The table below lists the maximum gap near the Fermi level and defect formation energy of 11 point defects in crystals that contain oxygen, all calculated with PBEsol in Quantum ESPRESSO.

```
crystal     crystal structure                                              defect  max. gap near the Fermi level (eV)  defect formation energy (eV)
K2Sn2O3                 I2_13                    K interstitial, cell of 29 atoms                                 1.1                           2.8
Sr2Ca2Sb2O               Imm2  Sr-on-Ca antisite (14-fold site), cell of 35 atoms                                 0.8                           0.3
MgZnO2                    R3m                        Mg vacancy, cell of 27 atoms                                 1.9                           8.5
Ba2ZnGe2O7            P-42_1m                   Ge interstitial, cell of 25 atoms                                 2.0                           3.0
Be5SO4                    R3m           O vacancy (site 3 of 4), cell of 39 atoms                                 0.7                           7.4
Ga2O3                    R-3c                    O interstitial, cell of 41 atoms                                 2.1                           6.1
LiAuO                    Cmme                        Au vacancy, cell of 23 atoms                                 1.6                           0.9
Ba2SrP2O8                R-3m                        Ba vacancy, cell of 25 atoms                                 5.2                           9.5
GeSnO4                 Pmn2_1                 Sn-on-Ge antisite, cell of 24 atoms                                 1.3                           0.1
Ga4GeO8                  C2/m          O vacancy (next to 4 Ga), cell of 25 atoms                                 1.8                           4.6
Ba3ZrSn2O9             P4/mmm                 Zr-on-Sn antisite, cell of 30 atoms                                 2.7                          -5.6
```

Within this table, the defect formation energy and the maximum gap near the Fermi level show no clear relation to each other. The 3 crystals that contain barium have a mean maximum gap near the Fermi level of 3.3 eV, compared with 1.4 eV for the others. All defects are taken as neutral, with energies referred to atoms exchanged with the pure elements.